## Table of mean nearest-neighbour distance, formation energy, effective hole mass and band gap for crystals that contain tin

Unnamed-code calculations with r2SCAN+D3(BJ) gave the mean nearest-neighbour distance, formation energy, effective hole mass and band gap of the 12 crystals that contain tin in the table. Such calculations cannot tell whether all of these crystals can be prepared. Some of them are known only on paper.

```
crystal       structure  mean nearest-neighbour distance (Å)  formation energy (eV/atom)  hole mass (mₑ)  band gap (eV)
Si3SnO8            Immm                               1.7946                     -2.5580            1.34          4.661
Mg2TiSnO6            R3                               1.9658                     -2.7950            1.69          3.755
MgTiZnSnO6           R3                               1.9510                     -2.5025            1.51          3.312
SiGe2SnO8           P-1                               1.8353                     -2.0865            1.35          2.803
MgSnO2           P2_1/m                               2.0238                     -1.9988            1.15          2.068
ZnSnO2           P2_1/m                               2.0266                     -1.3534            1.32          1.186
Sn2SeS3            C2/m                               2.5814                     -0.5540            0.47          1.182
BeSnP2            I-42d                               2.2642                     -0.2949            0.24          1.178
ZnCdSn2O4        P4/nmm                               2.1343                     -1.2216            0.60          1.114
Sn4Se7S            P3m1                               2.6713                     -0.4596            0.60          0.999
ZrHfSn4Se4S8         Cm                               2.5929                     -0.9416            0.36          0.912
CdSnP2            I-42d                               2.5249                     -0.1677            0.16          0.857
```

Sorting by mean nearest-neighbour distance roughly reverses the order by band gap, with smaller band gaps mostly among crystals of larger mean nearest-neighbour distance. An exception: Mg2TiSnO6 has a larger mean nearest-neighbour distance than SiGe2SnO8 (1.9658 Å against 1.8353 Å), yet its band gap is larger (3.755 eV against 2.803 eV). Sn4Se7S has the largest mean nearest-neighbour distance in the table (2.6713 Å), and Si3SnO8 has the smallest mean nearest-neighbour distance (1.7946 Å).